# Data on crystals of three elements: density, longitudinal speed of sound, volume per atom and band gap

All density, longitudinal speed of sound, volume per atom and band gap values for the 6 crystals of three elements below were calculated in VASP 6.6.1 at the vdW-DF2 level.

| crystal | density (g/cm³) | longitudinal speed of sound (km/s) | volume per atom (Å³) | band gap (eV) |
|---|---|---|---|---|
| Ti2CoW (P4/mmm) | 9.1 | 5.0 | 15.5 | 0.0 |
| Mg4SeO3 (Pm-3m) | 3.5 | 7.5 | 13.2 | 3.1 |
| MnCoF6 (R-3) | 3.8 | 4.5 | 12.4 | 0.5 |
| Si7PbC8 (F-43m) | 4.4 | 9.2 | 11.8 | 1.9 |
| Si7SnC8 (F-43m) | 3.7 | 10.3 | 11.6 | 1.9 |
| Si7GeC8 (F-43m) | 3.4 | 11.1 | 11.1 | 2.0 |

There is a general tendency for the volume per atom to be smaller in crystals whose longitudinal speed of sound is higher. This is not without exceptions. Ti2CoW, whose longitudinal speed of sound of 5.0 km/s is higher than that of MnCoF6 (4.5 km/s), has a volume per atom of 15.5 Å³, which is larger than the 12.4 Å³ of MnCoF6.